This table collects calculated values of minimum direct gap, ionisation energy and electron affinity for 11 films with (110) faces. The calculations used LDA as implemented in CP2K 2026.2. The calculations start from structures relaxed with another method, PBEsol.

| crystal | crystal structure | film | minimum direct gap (eV) | ionisation energy (eV) | electron affinity (eV) |
|---|---|---|---|---|---|
| KF(110) | rock salt | 20.6 Å | 4.88 | 5.91 | 1.034 |
| LaSO(110) | Cmce | 10.7 Å | 1.82 | 3.59 | 1.939 |
| NaC(110) | I4_1/acd | 11.9 Å | 3.18 | 5.13 | 1.951 |
| SiGe(110) | zinc blende | 3.9 Å, H-capped | 2.20 | 4.87 | 2.671 |
| Ge(110) | Ia-3 | 4.9 Å, H-capped | 1.53 | 4.57 | 3.144 |
| Al2O3(110) | C2/m | 8.5 Å | 3.37 | 6.73 | 3.437 |
| Si(110) | C2/m | 10.2 Å, H-capped | 1.71 | 4.83 | 3.452 |
| ZnS(110) | zinc blende | 7.6 Å | 2.40 | 6.08 | 3.677 |
| AlGaInSb2P(110) | C222_1 | 11.5 Å | 0.70 | 4.58 | 3.885 |
| GaP(110) | zinc blende | 3.8 Å | 1.99 | 5.72 | 3.984 |
| InAlN2(110) | I-42d | 8.3 Å | 0.99 | 5.56 | 4.647 |

The ionisation energy ranges from 3.59 eV for LaSO(110) to 6.73 eV for Al2O3(110). The minimum direct gap broadly follows the ionisation energy. One exception is InAlN2(110). Its ionisation energy of 5.56 eV exceeds the 3.59 eV of LaSO(110), but its minimum direct gap (0.99 eV) is smaller than that of LaSO(110) (1.82 eV). The tendency also fails for GaP(110) and NaC(110). The ionisation energy is higher for GaP(110) (5.72 eV) than for NaC(110) (5.13 eV). The minimum direct gap, by contrast, is smaller for GaP(110) (1.99 eV) than for NaC(110) (3.18 eV).